Below are LDA results for 12 films that contain chlorine. The calculations were run in GPAW and give the minimum direct gap and ionisation energy of each crystal. The crystal structures were relaxed beforehand with r2SCAN.

```
crystal	crystal structure	film	minimum direct gap (eV)	ionisation energy (eV)
Cd2PCl(11-20)	P3m1	4.3 Å	2.099	5.9
KClO3(11-20)	R3m	17.1 Å	5.213	6.5
CsTlICl(110)	P4mm	13.7 Å	2.858	5.2
ZrBN2Cl(100)	I-4m2	7.8 Å	2.373	6.7
CaCl2(001)	Pnnm	10.3 Å	4.852	6.9
AgCl(001)	rock salt	22.2 Å	1.988	5.7
CdCl2(001)	Pnnm	7.8 Å	2.637	7.9
InCl(100)	Cmcm	8.6 Å	1.742	5.5
CsClO4(001)	F-43m	4.0 Å	5.558	7.1
PbCl2(010)	Pnma	6.7 Å	2.625	7.5
Ba2TlPCl2(11-20)	P-6m2	8.9 Å	0.413	3.1
YH2Cl(11-20)	P6/mmm	15.2 Å	0.643	4.7
```

There is a tendency for minimum direct gap and ionisation energy to move in the same direction. Crystals with a larger minimum direct gap mostly show a higher ionisation energy. Compare KClO3(11-20) with PbCl2(010). The minimum direct gap is 5.213 eV for KClO3(11-20) and 2.625 eV for PbCl2(010). The ionisation energy, however, is 6.5 eV for KClO3(11-20) and 7.5 eV for PbCl2(010), so that of KClO3(11-20) is lower. Of all crystals listed, CsClO4(001) has the largest minimum direct gap (5.558 eV). Ba2TlPCl2(11-20) has the smallest minimum direct gap (0.413 eV).